### Crystals of space group P-42_1m: volume per atom, band gap and density

VASP 6.6.1 was used with r2SCAN to calculate volume per atom, band gap and density. The calculations cover 10 crystals of space group P-42_1m. The table below gives the results.

| crystal | volume per atom (Å³) | band gap (eV) | density (g/cm³) |
|---|---|---|---|
| BaTeS2 | 27.583 | 1.5 | 5.0 |
| HfSnS4 | 22.882 | 0.0 | 5.1 |
| NaPb5 | 33.483 | 0.0 | 8.8 |
| AlAgTe2 | 26.048 | 0.0 | 6.2 |
| Sr2MgSn2O7 | 16.644 | 2.9 | 4.6 |
| HfVO4 | 11.062 | 0.0 | 7.3 |
| Sr2MgPb2O7 | 17.397 | 1.8 | 5.8 |
| NaSn5 | 29.938 | 0.0 | 5.7 |
| Sr2MgGe2O7 | 14.852 | 4.3 | 4.3 |
| Sr2MgSi2O7 | 13.841 | 5.2 | 3.7 |

Going down the group in the series Sr2MgSi2O7 5.2 eV, Sr2MgGe2O7 4.3 eV, Sr2MgSn2O7 2.9 eV, Sr2MgPb2O7 1.8 eV, the band gap decreases at every step. The data show an inverse tendency. A larger band gap generally comes with a lower density. Sr2MgPb2O7 and HfSnS4 are an example of an exception. Although the band gap of Sr2MgPb2O7 is larger, at 1.8 eV against 0.0 eV, its density is higher, at 5.8 g/cm³ against 5.1 g/cm³. The 4 crystals that contain strontium have a mean band gap of 3.5 eV. The other crystals have a mean band gap of 0.2 eV. The results say nothing about whether every crystal can be made. Some of these crystals exist only on paper.